### Crystals of space group R3m: calculated elastic constant C11 and elastic constant C33

Here I report calculated elastic constant C11 and elastic constant C33 for 16 crystals of space group R3m. All values come from PET-OMat-S calculations carried out in UPET 0.3.1.

```
crystal      C11 (GPa)  C33 (GPa)
In3Au2Pd          69.5      69.28
AlIn3Sb3As        70.2      61.99
Ga2In3Sb4As       72.4      82.02
Ge2SnPb           74.9      79.37
Si2Sn3            80.7      94.03
Al2GaBSbAs5       85.2      99.01
MgRuP2            89.2      94.72
MgCu4SeS4         93.4     105.75
Al5Sb3AsP        101.6     115.90
Ga5SbAs4         107.3     117.18
ZnRhP2           120.5     101.57
Ga2Cu2Pt         139.3     200.82
BSbP2            148.1      37.22
TiTaW5Mo         357.0     351.61
CoNi2Pt2         371.6     358.33
TaVWC2           458.6     450.87
```

In terms of elastic constant C11, TaVWC2 (458.6 GPa) and In3Au2Pd (69.5 GPa) mark the two ends of the set. In general, the elastic constant C11 is higher where the elastic constant C33 is higher, although the trend is not strict. Compare Al2GaBSbAs5 and BSbP2. The elastic constant C33 of Al2GaBSbAs5 is higher (99.01 GPa against 37.22 GPa), but its elastic constant C11 is lower (85.2 GPa against 148.1 GPa), contrary to the tendency.